We ran LDA calculations in Quantum ESPRESSO for 13 films that contain molybdenum. The table gives the resulting mean nearest-neighbour distance and density of states near the Fermi level for each of them.

```
crystal,crystal structure,film,mean nearest-neighbour distance (Å),DOS within 0.2 eV of the Fermi level (states/eV per atom)
WMo(100),Cmmm,7.8 Å,2.625,1.26
TiTaWMo(010),Cmm2,9.1 Å,2.665,1.13
TiMo(010),Cmmm,9.2 Å,2.614,1.03
Ni3Mo(100),Pmmn,6.2 Å,2.436,0.97
Ru3Mo(0001),P6_3/mmc,12.9 Å,2.562,0.94
WMo4(110),I4/m,9.9 Å,2.605,0.74
NbMo5(010),Cmmm,13.3 Å,2.662,0.71
Mo2N(10-11),R-3m,12.2 Å,2.081,0.62
HfMoCN(11-20),P3m1,7.4 Å,2.082,0.55
TiMoN2(10-10),P-3m1,4.9 Å,2.019,0.52
WMoC2S2(010),Cm,5.6 Å,1.894,0.48
NiMo2B2(010),Immm,9.0 Å,2.019,0.47
WMoSi4(100),C2/m,15.6 Å,2.544,0.30
```

The largest mean nearest-neighbour distance in the table belongs to TiTaWMo(010), with 2.665 Å, and the smallest to WMoC2S2(010), with 1.894 Å. Crystals with a larger mean nearest-neighbour distance mostly have a higher density of states near the Fermi level as well.

NbMo5(010) and Ni3Mo(100) go against this tendency. With a mean nearest-neighbour distance of 2.662 Å, NbMo5(010) is above Ni3Mo(100) (2.436 Å), while the density of states near the Fermi level of NbMo5(010), 0.71 states/eV per atom, is lower than that of Ni3Mo(100), 0.97 states/eV per atom. The mean nearest-neighbour distance is almost equal for WMo(100) (2.625 Å) and WMo4(110) (2.605 Å). Their density of states near the Fermi level differs clearly, with 1.26 states/eV per atom against 0.74 states/eV per atom.